Listed below are the net spin moment per atom, formation energy and volume per atom of 8 crystals that contain cobalt, as calculated with r2SCAN in VASP. The mean atomic mass is not a result of the calculations. It follows directly from the chemical formula.

| crystal | mean atomic mass (u) | net moment per atom (μB) | formation energy (eV/atom) | volume per atom (Å³) |
|---|---|---|---|---|
| Al7Co4NiPt2 (Pm) | 62 | 0.2 | -0.731 | 12.36 |
| CoAg2SiTe4 (I-4) | 102 | 0.4 | -0.107 | 29.17 |
| Co6Ni2SiGe3 (Pm) | 60 | 0.4 | -0.161 | 11.18 |
| CoAg (R-3m) | 83 | 0.9 | 0.405 | 14.37 |
| LaFeCo (Imma) | 85 | 1.0 | 0.114 | 17.26 |
| CoNiPt (I4mm) | 104 | 1.0 | -0.075 | 12.44 |
| AlGaFe2Co4 (P4/mmm) | 56 | 1.3 | -0.350 | 11.34 |
| Mn4Fe8Co3Ni (I4mm) | 56 | 2.6 | -0.058 | 12.07 |

Across the table, a larger volume per atom is mostly found in crystals whose mean atomic mass is higher. One exception is CoNiPt: its mean atomic mass is higher than that of LaFeCo (104 u against 85 u), yet its volume per atom is smaller, at 12.44 Å³ against 17.26 Å³.

The largest volume per atom in the table belongs to CoAg2SiTe4, at 29.17 Å³, and the smallest to Co6Ni2SiGe3, at 11.18 Å³. Of the entries, 4 contain nickel. Their mean volume per atom is 12.01 Å³, while the remaining crystals average 18.04 Å³. As with any set of calculations of this kind, it remains open whether every crystal can be made. Some are known only on paper.